# Crystals of space group Pmm2 that contain phosphorus: calculated density and lattice parameter a

The table below lists the density and lattice parameter a of 10 crystals of space group Pmm2 that contain phosphorus, calculated with SevenNet-l3i5 in SevenNet. Unlike the other columns, the mean atomic mass comes from the formula alone, not from the calculations.

```
crystal	mean atomic mass (u)	density (g/cm³)	a (Å)
In3Sb2P	103.16	5.2	4.51
AlIn5As4P2	80.23	4.8	4.25
Ga4SbAsP2	67.19	4.7	4.05
Al2In2Sb3P	84.98	4.6	4.35
AlInAsP	61.92	4.1	4.11
AlGaPN	35.42	3.9	3.40
Al3Ga3As2P4	46.99	3.6	3.95
Ca3BiP	72.04	3.4	4.42
Al4SbAsP2	45.82	3.2	4.04
Mg3AsP	35.76	2.6	4.28
```

At the two ends of the density range stand In3Sb2P, at the top with 5.2 g/cm³, and Mg3AsP, at the bottom with 2.6 g/cm³. On the whole, the higher the mean atomic mass, the higher the density. The rule does not hold for every pair. Although Ca3BiP has the higher mean atomic mass (72.04 u, compared with 61.92 u for AlInAsP), its density of 3.4 g/cm³ is lower than the 4.1 g/cm³ of AlInAsP. For Ca3BiP the volume per atom is 34.979 Å³, while for AlInAsP it is 24.930 Å³. This difference is why Ca3BiP is the less dense crystal, even though its atoms are heavier. AlGaPN and Mg3AsP have nearly the same mean atomic mass (35.42 u and 35.76 u), but their density differs clearly: 3.9 g/cm³ against 2.6 g/cm³. Among the crystals that contain indium, 4 in number, the mean density is 4.7 g/cm³, against 3.6 g/cm³ among the others.